This table gives calculated Poisson's ratio, density and maximum zone-centre phonon frequency without LO shift for 20 crystals that contain selenium. The calculations used PET-OMAD-S and were run in UPET.

\begin{tabular}{lrrrr}
\hline
crystal & structure & Poisson's ratio & density (g/cm³) & max. phonon at Γ, no LO shift (cm⁻¹) \\
\hline
NaNbSe2 & P6\_3/mmc & 0.25 & 5.7 & 303.61 \\
Na3AsSe4 & I-43m & 0.38 & 3.9 & 272.81 \\
Pb2SeS & C2/m & 0.30 & 8.1 & 193.80 \\
ZnCd2SeS2 & P3m1 & 0.36 & 5.0 & 316.02 \\
Li2NbSbSe6 & R-3 & 0.31 & 5.4 & 324.31 \\
CaGa2Se4 & I-4 & 0.28 & 4.6 & 259.19 \\
ZnCd3SeS3 & R3m & 0.35 & 5.0 & 284.88 \\
SnPb5Se2S4 & C2/m & 0.29 & 7.6 & 202.61 \\
HfHg2Se4 & I-4 & 0.30 & 7.6 & 228.41 \\
CaSe & rock salt & 0.22 & 3.9 & 179.18 \\
TaVSe5 & P-1 & 0.23 & 7.1 & 299.73 \\
Ge6Te2Se3S & Pm & 0.26 & 5.8 & 220.64 \\
Hg6TeSe3S2 & C2 & 0.38 & 7.9 & 252.56 \\
Cu2Ag2TeSe & P4mm & 0.46 & 8.4 & 160.92 \\
Sc4Te3Se3 & C2 & 0.29 & 5.3 & 246.08 \\
SnPb4Te2Se3 & Cm & 0.31 & 8.0 & 145.72 \\
Mg6TeSe3S2 & C2 & 0.36 & 3.1 & 324.43 \\
Al4TeSeC2 & R3m & 0.28 & 4.0 & 744.99 \\
CdPb2TeSe2 & Immm & 0.32 & 8.1 & 132.57 \\
CaCo2Se4 & spinel & 0.39 & 5.4 & 281.18 \\
\hline
\end{tabular}

Of the crystals listed, Cu2Ag2TeSe has the highest Poisson's ratio, at 0.46, and CaSe has the lowest, at 0.22. Knowing the density of a crystal in this table gives little indication of its Poisson's ratio.